**Crystals that contain fluorine: calculated volume per atom, elastic constant C11 and bulk modulus**

The table below lists the volume per atom, elastic constant C11 and bulk modulus of 13 crystals that contain fluorine, calculated at the PET-OMat-S+D3(BJ) level with UPET 0.3.1.

```
crystal                    volume per atom (Å³)  C11 (GPa)  bulk modulus (GPa)
Li2MnF6 (P4_2/mnm)                        10.40      88.70                  56
AlF3 (R-3c)                               11.05     106.82                  39
GaF3 (R-3c)                               11.93      88.30                  42
PF5 (I4/m)                                12.43      15.49                  21
AsF5 (I4/m)                               13.67      12.25                  19
TaF5 (I4/m)                               14.67      18.40                  24
NbF5 (I4/m)                               14.89      15.17                  22
InF3 (R-3c)                               15.03      44.47                  24
KMnF3 (cubic perovskite)                  15.20     119.84                  65
BiF5 (I4/m)                               15.67      22.30                  23
RbMnF3 (cubic perovskite)                 15.72     109.82                  61
K2InAgF6 (Fm-3m)                          17.80      79.34                  46
CsF (rock salt)                           27.66      46.15                  23
```

The highest bulk modulus in the table is found for KMnF3, at 65 GPa, and the lowest for AsF5, at 19 GPa. A higher bulk modulus is mostly found in crystals whose elastic constant C11 is also higher.

This trend does not hold for every pair, however. Of AlF3 and K2InAgF6, AlF3 has the higher elastic constant C11 (106.82 GPa against 79.34 GPa), yet its bulk modulus (39 GPa) is lower than that of K2InAgF6 (46 GPa). Averaged over the 3 crystals that contain manganese, the bulk modulus is 61 GPa, compared with 28 GPa for the others.